**Crystals of space group F222: transverse speed of sound and lattice parameter a**

For 14 crystals of space group F222, the following table gives the transverse speed of sound and lattice parameter a as calculated with PET-OMat-S in UPET.

```
crystal     transverse speed of sound (km/s)   a (Å)
TiVSi4                                 5.253  4.7028
TiWSi4                                 4.274  4.7310
VMoSi2Ge2                              4.025  4.7490
TiTaSi4                                4.218  4.8285
TiWSi2Ge2                              3.720  4.8345
TiNbSi4                                4.902  4.8384
NbMoSi2Ge2                             3.840  4.8415
ScVSi4                                 4.686  4.8475
HfTiSi4                                3.849  4.9467
ZnCdSb4                                1.622  4.9664
TiVGe4                                 3.495  5.0027
HfTiSi2Ge2                             3.398  5.0603
TiNbGe4                                3.389  5.0755
LaFePdGe2                              2.236  6.0977
```

- Looking down the transverse speed of sound column, the largest value belongs to TiVSi4 (5.253 km/s) and the smallest to ZnCdSb4 (1.622 km/s).
- A higher transverse speed of sound mostly goes with a smaller lattice parameter a in this table, although the trend is not strict.
- TiNbSi4 goes against this: its transverse speed of sound is higher than that of VMoSi2Ge2 (4.902 km/s against 4.025 km/s), yet its lattice parameter a is larger (4.8384 Å against 4.7490 Å).
- ScVSi4 and TiWSi2Ge2 also go against the trend: ScVSi4 has the higher transverse speed of sound (4.686 km/s against 3.720 km/s), yet its lattice parameter a of 4.8475 Å is larger than the 4.8345 Å of TiWSi2Ge2.
- The 10 crystals that contain silicon have a mean transverse speed of sound of 4.216 km/s. The others average 2.686 km/s.